Here are calculated lattice parameters c for 6 crystals of space group P2_1/m that contain germanium. The calculations were done with LDA in GPAW. Mean atomic masses are not from the calculations but from the formulas.

```
crystal  c (Å)  mean atomic mass (u)
HfGeO4    6.95                 52.52
Ni2SiGe   5.59                 54.53
Si2GeN4   7.75                 26.40
Ge2SiN4   7.88                 32.77
GeSn2N4   8.52                 52.30
Hf2GeN4   8.54                 69.38
```

- Knowing the mean atomic mass of a crystal here tells you little about its lattice parameter c.
- The largest lattice parameter c in the table belongs to Hf2GeN4 (8.54 Å), the smallest to Ni2SiGe (5.59 Å).
- HfGeO4 and GeSn2N4 are close in mean atomic mass, at 52.52 u and 52.30 u, yet their lattice parameters c are 6.95 Å and 8.52 Å.
- For the crystals that contain silicon, 3 in all, the lattice parameter c averages 7.07 Å. For the remaining ones it averages 8.00 Å.